**Calculated effective electron mass and minimum direct gap of sheets that contain oxygen**

Below are calculated values of the effective electron mass and minimum direct gap for 6 sheets that contain oxygen. The method is PBEsol, and the program is FLEUR.

```
crystal  electron mass (mₑ)  minimum direct gap (eV)
HfO2                    1.4                      5.0
PtO2                    1.4                      2.2
ScAlO3                  0.7                      2.3
AlInO3                  0.5                      1.6
AlGaO3                  0.4                      2.3
SnO2                    0.4                      3.3
```

The minimum direct gap ranges from 1.6 eV for AlInO3 to 5.0 eV for HfO2. The data give no clear trend between the minimum direct gap and the effective electron mass. Among the crystals, 3 contain aluminium. Their mean minimum direct gap is 2.1 eV, against 3.5 eV for the rest.